Screening results: work function, mean nearest-neighbour distance and surface energy for films with (110) faces

This table brings together the work function, mean nearest-neighbour distance and surface energy of 14 films with (110) faces. The numbers come from calculations with PBE in the unnamed code.

```
crystal	crystal structure	film	work function (eV)	mean nearest-neighbour distance (Å)	surface energy (J/m²)
HfC(110)	rock salt	6.6 Å	3.296	2.17	3.442
Y2ZnPt(110)	P4/mmm	5.0 Å	3.301	2.86	1.028
Ti2CN(110)	P4/mmm	10.7 Å	3.443	2.08	1.405
PbBi(110)	P4/mmm	12.5 Å	3.844	3.43	0.316
IrSn4(110)	Ccce	11.3 Å	4.135	2.71	0.701
NbN(110)	zinc blende	10.1 Å	4.223	2.02	0.882
TiNbRu2(110)	P4/mmm	4.3 Å	4.292	2.57	2.139
TiCu(110)	P4/nmm	8.8 Å	4.317	2.56	1.813
TiTaO4(110)	I4_1md	7.1 Å	4.382	1.91	0.823
Mo(110)	bcc	11.2 Å	4.487	2.66	2.868
TiZn2Ni2Au(110)	P4mm	6.3 Å	4.517	2.51	1.321
MnAl2Ni(110)	P4/mmm	4.0 Å	4.521	2.49	1.750
FeHgPt2(110)	P4/mmm	6.1 Å	4.852	2.67	1.297
BAs(110)	zinc blende	5.1 Å	5.493	2.05	1.487
```

PbBi(110) stands out with the largest mean nearest-neighbour distance in the table (3.43 Å), and TiTaO4(110) has the smallest mean nearest-neighbour distance (1.91 Å). Across this set, knowing the work function of a crystal says little about its mean nearest-neighbour distance. Take TiCu(110) and TiTaO4(110). Their work function is almost the same, 4.317 eV and 4.382 eV, but the mean nearest-neighbour distance comes out clearly different, 2.56 Å and 1.91 Å.